Listed below are 14 crystals of space group Imm2 together with their volume per atom and density, as obtained from calculations with vdW-DF-cx in SIESTA 5.4.2. Unlike the other columns, the mean atomic mass is derived from the formula alone and not from the calculations.

\begin{tabular}{lrrr}
\hline
crystal & mean atomic mass (u) & volume per atom (Å³) & density (g/cm³) \\
\hline
BeHg4Te5 & 144.9 & 31.516 & 7.64 \\
GeBi2Te2S2 & 115.7 & 29.923 & 6.42 \\
In5As4P & 90.5 & 28.338 & 5.30 \\
ZnSn2SeS2 & 74.3 & 27.329 & 4.52 \\
Ge3Sn & 84.1 & 26.675 & 5.24 \\
ZnHg2SeS2 & 101.6 & 25.258 & 6.68 \\
Zn5TeSeS3 & 63.0 & 22.299 & 4.69 \\
Al2Ga2InP5 & 46.3 & 21.785 & 3.53 \\
AgSi2P3 & 42.8 & 19.697 & 3.61 \\
AuSi2P3 & 57.7 & 19.477 & 4.92 \\
CuSi2P3 & 35.4 & 18.220 & 3.23 \\
BaSrZr2O6 & 50.3 & 14.376 & 5.81 \\
MgZn2O3 & 33.8 & 12.080 & 4.65 \\
HfTaMoC3 & 81.9 & 11.171 & 12.17 \\
\hline
\end{tabular}

Among the entries, HfTaMoC3 has the highest density, at 12.17 g/cm³, and CuSi2P3 has the lowest density, at 3.23 g/cm³. Ordering the crystals by density shows that the mean atomic mass mostly follows. Those with a higher density usually have a higher mean atomic mass. The trend does not hold for all pairs. The density of BaSrZr2O6 is higher than that of ZnSn2SeS2 (5.81 g/cm³ against 4.52 g/cm³), but its mean atomic mass is lower (50.3 u against 74.3 u). Although the atoms of ZnSn2SeS2 are heavier than those of BaSrZr2O6, ZnSn2SeS2 has the lower density. This follows entirely from the volume per atom, which is 27.329 Å³ for ZnSn2SeS2 and 14.376 Å³ for BaSrZr2O6. The density increases monotonically in the series CuSi2P3 3.23 g/cm³, AgSi2P3 3.61 g/cm³, AuSi2P3 4.92 g/cm³, where only one element changes, moving down a group.